Computed density of states near the Fermi level and mean nearest-neighbour distance for a set of films that contain tantalum

Each row of the table corresponds to one of 13 films that contain tantalum and gives its density of states near the Fermi level and mean nearest-neighbour distance. The values were calculated with PBEsol using Quantum ESPRESSO 7.5.

```
crystal          crystal structure                    film  DOS within 0.2 eV of the Fermi level (states/eV per atom)  mean nearest-neighbour distance (Å)
HfTa2C3(110)                I4/mmm                   6.7 Å                                                        0.2                                 2.17
Zr4TaC5(110)                I4/mmm                   4.6 Å                                                        0.3                                 2.20
Ta2WN3(10-10)                P-62m                  13.4 Å                                                        0.4                                 2.02
TaNbCN(11-20)                  R3m                   7.8 Å                                                        0.4                                 2.09
TaC(11-20)                 WC type                   6.0 Å                                                        0.5                                 2.11
TaNbAsP(100)                  Imm2                   6.7 Å                                                        0.5                                 2.47
Ta2Nb3N5(11-20)                  –  7 Å, Ta at the surface                                                        0.6                                 2.12
TiTaRu2(110)                P4/mmm                   4.3 Å                                                        0.8                                 2.55
Ta2B(001)                     Pbcn                   5.6 Å                                                        0.9                                 2.22
Ti2TaAl3(110)                 Pmmm                   6.9 Å                                                        1.0                                 2.73
Ta2V3Si(10-10)            P6_3/mmc                   8.4 Å                                                        1.1                                 2.49
TiTaW2(010)                      –  9 Å, Ti at the surface                                                        1.3                                 2.68
Ta2V(110)                   I4/mmm                   4.5 Å                                                        1.6                                 2.51
```

In general, the mean nearest-neighbour distance follows the density of states near the Fermi level: where the density of states near the Fermi level is higher, the mean nearest-neighbour distance is usually larger too. An example that runs the other way is TaC(11-20), whose density of states near the Fermi level of 0.5 states/eV per atom is higher than the 0.3 states/eV per atom of Zr4TaC5(110), while its mean nearest-neighbour distance, 2.11 Å, is smaller than the 2.20 Å found for Zr4TaC5(110). Among the crystals listed, the largest mean nearest-neighbour distance belongs to Ti2TaAl3(110) (2.73 Å) and the smallest mean nearest-neighbour distance to Ta2WN3(10-10) (2.02 Å).